The following table summarizes the net spin moments per atom of 15 crystals of space group Immm, as calculated with SIESTA 5.4.2 at the PBE level. The crystal structures had been relaxed beforehand with PBEsol. The mean atomic mass is included for reference and is derived from the chemical formula rather than from the calculations.

| crystal | mean atomic mass (u) | net moment per atom (μB) |
|---|---|---|
| Ni2Au | 105 | 0.345 |
| CoMo3 | 87 | 0.331 |
| AlCo2Ir | 84 | 0.871 |
| MnCo5NiPt | 75 | 1.494 |
| Co2Pd | 75 | 1.278 |
| Ni2Pd | 75 | 0.581 |
| Co4Rh | 68 | 1.494 |
| CrGa4 | 66 | 0.385 |
| AlCo2Rh | 62 | 0.891 |
| HfTiTa2O8 | 60 | 0.095 |
| Nb2CrCN2 | 46 | 0.360 |
| Zr2VN3 | 46 | 0.245 |
| HfTiMo2O8 | 46 | 0.326 |
| Mn2CoO3 | 36 | 1.913 |
| KNaCr2F8 | 27 | 0.500 |

Among the crystals considered, Mn2CoO3 has the largest net spin moment per atom, at 1.913 μB, while the smallest net spin moment per atom, 0.095 μB, is obtained for HfTiTa2O8. No clear relation between the net spin moment per atom and the mean atomic mass is apparent in this table.